### Computed lattice parameter b and density of states near the Fermi level across crystals of space group P2/m

Calculations with vdW-DF-C09 in SIESTA give the lattice parameter b and density of states near the Fermi level of 7 crystals of space group P2/m, collected in the table below.

```
crystal  b (Å)  DOS within 0.2 eV of the Fermi level (states/eV per atom)
FeNiPd2  2.670                                                        1.0
ZrTiSe4  3.637                                                        0.2
TaSnSe4  3.663                                                        0.4
ZrPtSe4  3.754                                                        0.1
ZrSnSe4  3.790                                                        0.3
NiPdTe4  3.918                                                        0.5
HfPtTe4  3.998                                                        0.4
```

In this table, density of states near the Fermi level and lattice parameter b show no clear relation to each other. Split the table in two. The 4 crystals that contain selenium average 0.2 states/eV per atom in density of states near the Fermi level, the remainder 0.6 states/eV per atom.